## Calculated gap between filled and empty levels and defect formation energy for point defects in crystals that contain cadmium

This table collects calculated gap between filled and empty levels and defect formation energy for 6 point defects in crystals that contain cadmium. The method throughout is HSE06, and the program is VASP.

```
crystal,crystal structure,defect,gap between filled and empty levels (eV),defect formation energy (eV)
CdSiSnO5,C2/c,"Si-on-Sn antisite, cell of 48 atoms",3.93,-2.386
Cd2SeS,I-42d,"He interstitial, cell of 41 atoms",1.89,0.510
Ga4CdO7,C2/c,"O interstitial, cell of 25 atoms",3.72,1.912
Mg3Cd3Te2S4,Pm,"Te vacancy (site 1 of 2), cell of 47 atoms",2.05,2.260
Zn3Cd4SeS6,R3m,"Cd interstitial, cell of 43 atoms",1.69,2.626
ZnCd4Te4Se,I-4m2,"Cd-on-Te antisite (next to 2 Cd and 2 Zn), cell of 30 atoms",0.70,3.544
```

Broadly, the gap between filled and empty levels moves against the defect formation energy: a higher defect formation energy mostly goes with a smaller gap between filled and empty levels. Compare the O interstitial in Ga4CdO7 with the He interstitial in Cd2SeS: the defect formation energy of the O interstitial in Ga4CdO7 is higher (1.912 eV against 0.510 eV), while its gap between filled and empty levels is larger (3.72 eV against 1.89 eV). This runs against the tendency.

Defect energies in this table are for neutral defects, with atoms exchanged with the pure elements.